### Band gap and elastic constant C12 of crystals of space group P-4m2

The table summarizes the band gap and elastic constant C12 computed for 8 crystals of space group P-4m2, using the WC method as implemented in SIESTA 5.4.2.

| crystal | band gap (eV) | C12 (GPa) |
|---|---|---|
| GaInP2 | 0.897 | 29 |
| Si3Ge | 0.272 | 29 |
| TlCuS2 | 0.000 | 37 |
| LiHgSnSb2 | 0.000 | 65 |
| MgZnO2 | 1.952 | 73 |
| Ga3CuP2Te2 | 0.262 | 30 |
| GaInN2 | 0.314 | 59 |
| MgHgS2 | 1.258 | 40 |

For the crystals considered here, band gap and elastic constant C12 vary largely independently of each other.